## Densities of states near the Fermi level of crystals that contain niobium

For 11 crystals that contain niobium I calculated the densities of states near the Fermi level with LAK, using VASP 6.6.1. The results are in the table. All structures had been relaxed with r2SCAN first, and the calculations here were done on those. The mean atomic mass was not a result of the calculations but followed from the formula.

\begin{tabular}{lrr}
\hline
crystal & DOS within 0.2 eV of the Fermi level (states/eV per atom) & mean atomic mass (u) \\
\hline
ZrNbW (Imma) & 1.08 & 122.66 \\
Nb3Pt (Pm-3n) & 1.17 & 118.45 \\
Nb3Sn (Pm-3n) & 1.38 & 99.36 \\
NbMo (Cmm2) & 0.66 & 94.43 \\
TiNbMo4 (P2/m) & 0.77 & 87.43 \\
Ta2Nb3C5 (R-3m) & 0.35 & 70.07 \\
TaNb2C3 (Cm) & 0.77 & 67.13 \\
TaNb3C2N2 (Pm) & 0.51 & 63.96 \\
ZrNbSi2 (Pmmm) & 0.51 & 60.08 \\
TiNbN2 (P4/mmm) & 0.46 & 42.20 \\
Ti2NbN3 (I4/mmm) & 0.42 & 38.44 \\
\hline
\end{tabular}

Crystals with a higher mean atomic mass mostly had a higher density of states near the Fermi level as well. This did not hold for Ta2Nb3C5 compared with ZrNbSi2. With a higher mean atomic mass of 70.07 u against 60.08 u, Ta2Nb3C5 still had a lower density of states near the Fermi level, 0.35 states/eV per atom against 0.51 states/eV per atom.

The 3 crystals that contain nitrogen had a mean density of states near the Fermi level of 0.46 states/eV per atom, against 0.84 states/eV per atom for the rest. In terms of density of states near the Fermi level, Nb3Sn was at the top with 1.38 states/eV per atom and Ta2Nb3C5 at the bottom with 0.35 states/eV per atom.